Calculated effective electron mass, electron affinity, ionisation energy and band gap of single layers

For 6 single layers, the effective electron mass, electron affinity, ionisation energy and band gap were calculated with PBE+D3(BJ), using GPAW 26.7.0, and are summarised in the table. All calculations were performed on structures relaxed with PBE.

\begin{tabular}{lrrrr}
\hline
crystal & electron mass (mₑ) & electron affinity (eV) & ionisation energy (eV) & band gap (eV) \\
\hline
Bi2S3 & 0.15 & 5.4 & 6.44 & 1.070 \\
Bi4TeS5 & 0.14 & 5.3 & 6.30 & 1.015 \\
BiSbTe3 & 0.10 & 4.2 & 5.03 & 0.824 \\
Bi2Te3 & 0.09 & 4.5 & 5.44 & 0.927 \\
Bi2Te2S & 0.11 & 4.8 & 5.69 & 0.847 \\
Bi4Te3S3 & 0.13 & 5.1 & 5.55 & 0.478 \\
\hline
\end{tabular}

- The largest band gap in the table is found for Bi2S3 (1.070 eV), the smallest for Bi4Te3S3 (0.478 eV).
- Crystals with a larger band gap tend to have a higher ionisation energy as well, though not without exceptions.
- The tendency does not hold for BiSbTe3 compared with Bi4Te3S3. With band gap values of 0.824 eV and 0.478 eV, their ionisation energies are 5.03 eV and 5.55 eV, so the ionisation energy of BiSbTe3 is lower.